Crystals of space group P3m1 that contain tellurium: lattice parameter a and density

The values in this table are calculated lattice parameter a and density for 9 crystals of space group P3m1 that contain tellurium, obtained with LDA as implemented in CP2K. The mean atomic mass is not a calculated result but follows from the formula.

| crystal | mean atomic mass (u) | a (Å) | density (g/cm³) |
|---|---|---|---|
| Mo2TeSeS2 | 77.1 | 3.25 | 6.62 |
| AlIn7Te2Se3S3 | 88.7 | 3.96 | 5.31 |
| Zn3CdTe2Se2 | 90.2 | 4.16 | 5.77 |
| GaIn3Te4 | 115.6 | 4.21 | 5.79 |
| YGe2SbTe5 | 110.4 | 4.21 | 6.36 |
| Hg6TeSeS4 | 128.2 | 4.22 | 7.96 |
| InGe2BiTe5 | 123.0 | 4.23 | 7.13 |
| Cd3HgTe2Se2 | 118.9 | 4.42 | 6.44 |
| Cd2HgTe2Se | 126.6 | 4.48 | 6.64 |

Where the mean atomic mass is higher, the lattice parameter a is mostly larger too. Compare Hg6TeSeS4 and Cd3HgTe2Se2: the mean atomic mass is 128.2 u for Hg6TeSeS4 and 118.9 u for Cd3HgTe2Se2, while the lattice parameter a is 4.22 Å and 4.42 Å. So the crystal with the higher mean atomic mass here has the smaller lattice parameter a.

The mean lattice parameter a is 3.81 Å for the 3 crystals that contain sulfur and 4.29 Å for the others. Cd2HgTe2Se has the largest lattice parameter a, 4.48 Å, while Mo2TeSeS2 has the smallest, 3.25 Å.